Table of band gap, shear modulus, mean nearest-neighbour distance and formation energy for crystals of space group P3m1 that contain iodine

The following table holds calculated band gap, shear modulus, mean nearest-neighbour distance and formation energy for 6 crystals of space group P3m1 that contain iodine. The calculations used PBE+D3(BJ) and were run in the unnamed plane-wave code. Measured band gaps usually exceed those calculated with PBE+D3(BJ).

| crystal | band gap (eV) | shear modulus (GPa) | mean nearest-neighbour distance (Å) | formation energy (eV/atom) |
|---|---|---|---|---|
| AgSbI4 | 0.0 | 3 | 3.048 | -0.404 |
| MgCdPI | 0.5 | 7 | 2.560 | -0.486 |
| NaInI4 | 0.0 | 3 | 3.091 | -0.862 |
| CdPbI4 | 1.9 | 7 | 3.121 | -0.894 |
| ZrHf3P4I4 | 1.5 | 24 | 2.679 | -0.922 |
| Zr3HfP4I4 | 1.4 | 24 | 2.683 | -0.947 |

Crystals with a higher formation energy tend to have a lower shear modulus, though not without exception. MgCdPI and NaInI4 depart from this pattern. The formation energy is higher for MgCdPI (-0.486 eV/atom) than for NaInI4 (-0.862 eV/atom), yet the shear modulus of MgCdPI, at 7 GPa, is higher than the 3 GPa found for NaInI4. The highest formation energy in the table belongs to AgSbI4, the lowest formation energy to Zr3HfP4I4.